# Maximum zone-centre phonon frequency without LO shift and minimum direct gap results for crystals of three elements

Calculations with r2SCAN in the unnamed code were carried out for 10 crystals of three elements. The table lists the resulting maximum zone-centre phonon frequency without LO shift and minimum direct gap.

| crystal | max. phonon at Γ, no LO shift (cm⁻¹) | minimum direct gap (eV) |
|---|---|---|
| GaInTe2 (I222) | 207 | 0.3 |
| GaInN2 (Cm) | 683 | 0.8 |
| Ga7As6P (R3m) | 367 | 1.1 |
| TeSO6 (R-3) | 828 | 2.1 |
| MgSiN2 (R3m) | 1066 | 2.1 |
| RbTaO3 (Amm2) | 541 | 3.5 |
| TaInO4 (P2/c) | 820 | 4.4 |
| CaWO4 (I4_1/a) | 925 | 4.6 |
| Li2PtH6 (Fm-3m) | 2214 | 4.9 |
| Lu2Si2O7 (P2_1/m) | 1059 | 5.8 |

The largest minimum direct gap in the table belonged to Lu2Si2O7, at 5.8 eV, and the smallest to GaInTe2, at 0.3 eV. Crystals with a larger minimum direct gap generally had a higher maximum zone-centre phonon frequency without LO shift as well.

The trend did not hold for TaInO4 compared with MgSiN2. Although TaInO4 had the larger minimum direct gap (4.4 eV versus 2.1 eV), its maximum zone-centre phonon frequency without LO shift (820 cm⁻¹) was lower than that of MgSiN2 (1066 cm⁻¹). The mean minimum direct gap was 0.7 eV among the 3 crystals that contain gallium and 3.9 eV among the rest.